### Calculated density, shear modulus and transverse speed of sound of crystals with the half-Heusler structure that contain antimony

With GPAW 26.7.0, the density, shear modulus and transverse speed of sound were computed at the r2SCAN level for 9 crystals with the half-Heusler structure that contain antimony, which are collected in the following table.

\begin{tabular}{lrrr}
\hline
crystal & density (g/cm³) & shear modulus (GPa) & transverse speed of sound (km/s) \\
\hline
ScNiSb & 6.673 & 74 & 3.337 \\
YNiSb & 7.068 & 62 & 2.950 \\
ScPdSb & 7.096 & 50 & 2.664 \\
LuNiSb & 9.797 & 69 & 2.650 \\
YPdSb & 7.406 & 48 & 2.534 \\
ScPtSb & 9.361 & 59 & 2.518 \\
LiZnSb & 5.058 & 31 & 2.490 \\
YPtSb & 9.447 & 52 & 2.357 \\
LiMgSb & 3.991 & 20 & 2.266 \\
\hline
\end{tabular}

For most crystals in the table, a higher transverse speed of sound is accompanied by a higher shear modulus. One deviation is found for ScPdSb and ScPtSb. The transverse speed of sound is 2.664 km/s for ScPdSb and 2.518 km/s for ScPtSb, while the shear modulus is 50 GPa and 59 GPa, so the shear modulus of ScPdSb is lower despite its higher transverse speed of sound. At the upper end of the range of transverse speed of sound lies ScNiSb with 3.337 km/s. At the lower end lies LiMgSb with 2.266 km/s. ScPtSb and LiZnSb have nearly the same transverse speed of sound (2.518 km/s and 2.490 km/s), but clearly different values of the shear modulus (59 GPa and 31 GPa).